### Calculated band gaps for crystals that contain magnesium

For 12 crystals that contain magnesium I have put together the band gaps below. None of these numbers are measured. They come from LDA calculations run in GPAW. For the crystal structures, a relaxation with another method, r2SCAN, was done first. The mean atomic mass is not a result of the calculations. It follows directly from the formula.

```
crystal      structure  mean atomic mass (u)  band gap (eV)
MgPb2Se2S         P3m1                   105            0.2
MgAu2GeSe4       I-42m                   101            0.0
MgCo6Ge6        P6/mmm                    63            0.0
Mg2Co3Pd3C2      P-4m2                    57            0.0
MgZnSi2As4         I-4                    56            1.0
MgBeSe2           P3m1                    48            2.5
Mg3In         P6_3/mmc                    47            0.0
Mg2BiSb3O12       Cmm2                    45            0.6
Mg2Zn5CdO8          Pm                    38            0.8
MgZn3C4N8         R-3m                    24            1.9
ScAlMgO4           R3m                    23            4.3
CaLiMg3B3N6       R-3m                    17            2.2
```

As a rough guide, the crystals whose mean atomic mass is higher are mostly the ones whose band gap is smaller. Compare MgBeSe2 with Mg2Zn5CdO8: the mean atomic mass is 48 u for MgBeSe2 and 38 u for Mg2Zn5CdO8, so MgBeSe2 has the higher mean atomic mass. Even so, its band gap of 2.5 eV is larger than the 0.8 eV of Mg2Zn5CdO8.